Values of maximum atomic spin moment and band gap for crystals of three elements

With HSE06 in VASP, the maximum atomic spin moment and band gap were calculated for 11 crystals of three elements, and the table collects the results. Structural relaxation had been carried out separately, with r2SCAN. The column of mean atomic mass is derived from the formula rather than calculated.

| crystal | structure | mean atomic mass (u) | max. spin moment of an atom (μB) | band gap (eV) |
|---|---|---|---|---|
| Y5Mo2O12 | C2/m | 43.60 | 0.342 | 1.3 |
| Y3CoO6 | P-62m | 42.16 | 2.622 | 0.0 |
| Mg3NiO4 | Pm-3m | 24.45 | 1.635 | 5.0 |
| Cu2As2O7 | C2/m | 35.36 | 0.779 | 3.2 |
| Ca3Mn2O8 | R-3m | 27.55 | 1.780 | 3.1 |
| Y3VO6 | P-62m | 41.37 | 1.810 | 2.4 |
| Ca2Cr2O5 | Pbam | 29.35 | 2.832 | 1.8 |
| NiSb2O6 | P-31m | 44.25 | 1.782 | 3.4 |
| ScMnS2 | P4/mmm | 41.00 | 4.410 | 0.0 |
| YCrO3 | Pnma | 37.78 | 2.839 | 4.1 |
| SrRuO3 | I4/mcm | 47.34 | 1.437 | 0.0 |

The mean atomic mass does not follow the maximum atomic spin moment in any clear way here. The maximum atomic spin moment hardly separates Ca3Mn2O8 from Y3VO6, at 1.780 μB and 1.810 μB, while the mean atomic mass does, at 27.55 u and 41.37 u.